## Crystals that contain silicon with their calculated formation energy and volume per atom

For each of 9 crystals that contain silicon, the table shows the formation energy and volume per atom. These figures were computed with SevenNet-l3i5, using SevenNet 0.13.0.

| crystal | structure | formation energy (eV/atom) | volume per atom (Å³) |
|---|---|---|---|
| Zn2FeSi | Heusler | 0.2375 | 14.164 |
| HfSi2GeO8 | I-4m2 | −2.4790 | 10.391 |
| VMo2Si6 | Fmmm | −0.4775 | 13.376 |
| HfSi3O8 | C2/m | −2.7174 | 9.076 |
| SiGe7 | Amm2 | 0.0020 | 23.272 |
| La2CdSiO6 | R-3 | −2.7159 | 12.761 |
| SiSn | NiAs type | 0.4276 | 23.081 |
| VPtSi | half-Heusler | −0.4631 | 16.448 |
| Zr2SiGeO8 | Pmmm | −2.5685 | 11.089 |

Crystals with a larger volume per atom tend to have a higher formation energy as well. La2CdSiO6 and HfSi2GeO8 go against this. Although La2CdSiO6 has the larger volume per atom of the two (12.761 Å³ and 10.391 Å³), its formation energy of −2.7159 eV/atom is lower than the −2.4790 eV/atom of HfSi2GeO8.